## Crystals of space group P-6m2 that contain selenium: elastic constant C33 and formation energy

For 17 crystals of space group P-6m2 that contain selenium, the table gives the elastic constant C33 and formation energy, as calculated with PBEsol in VASP 6.6.1.

```
crystal	C33 (GPa)	formation energy (eV/atom)
Ni2SeS	210.27	-0.32
Y2Se2S	150.03	-1.70
MgCuSe2	138.96	-0.55
MgPbSeS	135.43	-0.87
Y4P2Se3	121.77	-1.38
AlGaIn2Se6	119.53	-0.46
Y4As2Se3	116.13	-1.43
MgSnSe2	112.46	-0.68
Y4AsPSe3	106.43	-1.41
Ca3Te2Se	92.14	-1.69
Mg3ZnSe4	84.15	-1.00
Ba3SeS2	83.46	-2.07
Pb3Te2Se	83.08	-0.37
MgCdSe2	82.05	-0.82
MgZnSe2	76.74	-0.81
MgHgSe2	67.59	-0.61
Ba3Te2Se	65.05	-1.78
```

There is no clear relation between the formation energy and the elastic constant C33 of these crystals. Average elastic constant C33 of the 4 crystals that contain sulfur: 144.80 GPa. Of the others: 97.39 GPa. Down the group, the elastic constant C33 has no steady direction: MgZnSe2 76.74 GPa, MgCdSe2 82.05 GPa, MgHgSe2 67.59 GPa. The highest elastic constant C33 belongs to Ni2SeS, at 210.27 GPa. The lowest belongs to Ba3Te2Se, at 65.05 GPa.

It remains open from these calculations whether all of these crystals can be made. Some of them are known only on paper.